The following 9 films that contain tantalum are shown with work function, density of states near the Fermi level and surface energy. The calculations used PBEsol and were run in Quantum ESPRESSO.

| crystal | crystal structure | film | work function (eV) | DOS within 0.2 eV of the Fermi level (states/eV per atom) | surface energy (J/m²) |
|---|---|---|---|---|---|
| TaNiSi(110) | half-Heusler | 7.9 Å | 4.9 | 0.41 | 2.083 |
| TaRu3(111) | Cu3Au type | 6.7 Å | 4.9 | 1.19 | 2.721 |
| Ta2W2Mo3(110) | C2/m | 8.7 Å | 4.5 | 0.77 | 3.537 |
| TaNbCS(010) | Imm2 | 4.7 Å | 4.5 | 0.73 | 2.652 |
| TaNbAsP(010) | Imm2 | 5.1 Å | 4.5 | 0.96 | 2.835 |
| Ta2CN(11-20) | P3m1 | 8.1 Å | 4.2 | 0.46 | 1.834 |
| TaVH(010) | Cm | 8.0 Å | 3.8 | 0.84 | 2.883 |
| Ta2C(11-20) | CdI2 type | 6.2 Å | 3.7 | 0.96 | 3.907 |
| Ta4WC5(010) | Immm | 6.6 Å | 3.6 | 0.46 | 1.779 |

Where the surface energy is higher, the density of states near the Fermi level is mostly higher as well. Ta2W2Mo3(110) and TaRu3(111) go against this. The surface energy of Ta2W2Mo3(110) is higher, 3.537 J/m² against 2.721 J/m². Yet its density of states near the Fermi level is lower, 0.77 states/eV per atom against 1.19 states/eV per atom.